**A table of calculated formation energy, density, density of states near the Fermi level and volume per atom for crystals of three elements**

The table lists the formation energy, density, density of states near the Fermi level and volume per atom of 9 crystals of three elements, calculated with rVV10 in the unnamed code.

| crystal | structure | formation energy (eV/atom) | density (g/cm³) | DOS within 0.2 eV of the Fermi level (states/eV per atom) | volume per atom (Å³) |
|---|---|---|---|---|---|
| CoPbH3 | Cmcm | 0.24 | 7.6 | 0.47 | 11.726 |
| AlBP2 | P3m1 | 0.00 | 2.7 | 0.30 | 15.463 |
| TiClO | Pmmn | -2.50 | 3.3 | 0.57 | 16.412 |
| Ga2Fe2S5 | P-3m1 | -0.52 | 3.9 | 0.84 | 19.294 |
| VSbS4 | P-6m2 | -0.39 | 4.0 | 0.49 | 20.875 |
| InB2As3 | Fmm2 | 0.45 | 4.5 | 0.09 | 22.179 |
| GePb5C4 | P3m1 | 1.26 | 8.7 | 0.25 | 22.204 |
| Mn2Pb2Te5 | P-3m1 | -0.16 | 7.1 | 0.37 | 30.003 |
| SnBiBr | P3m1 | -0.32 | 7.2 | 0.42 | 31.193 |

A higher formation energy was, as a rule, accompanied by a lower density of states near the Fermi level. One deviation concerned CoPbH3 and Mn2Pb2Te5. Although CoPbH3 had the higher formation energy, with 0.24 eV/atom against -0.16 eV/atom, its density of states near the Fermi level (0.47 states/eV per atom) was higher than that of Mn2Pb2Te5 (0.37 states/eV per atom). The highest density of states near the Fermi level in the table was found for Ga2Fe2S5, at 0.84 states/eV per atom, and the lowest for InB2As3, at 0.09 states/eV per atom.